# Table of distance to the site's neighbours and change in volume per atom for point defects in crystals that contain sulfur

The table lists distance to the site's neighbours and change in volume per atom for 8 point defects in crystals that contain sulfur, calculated with LDA in Quantum ESPRESSO 7.5.

```
crystal  crystal structure                      defect  mean distance to neighbours (Å)  change in volume (%)
Cd5Te4S                R3m                      25% Sb                           2.7577                 -1.28
RhSbS                P2_13                      25% Cl                           2.5448                  2.22
TaS2              P6_3/mmc                      25% Cl                           2.4833                  0.97
MgZn4S5                R3m                       20% I                           2.8220                 11.10
CdS              rock salt  Al-doped, cell of 32 atoms                           2.4749                 -0.90
HfWS4                P-6m2                       25% P                           2.6923                 -2.24
ZnIn2S4             spinel                      25% Mg                           2.5248                 -2.41
Na2SO4                Fddd                       25% V                           1.6994                  3.14
```

The change in volume per atom does not follow the distance to the site's neighbours in any clear way here. The distance to the site's neighbours is largest for MgZn4S5 with 20% I (2.8220 Å) and smallest for Na2SO4 with 25% V (1.6994 Å).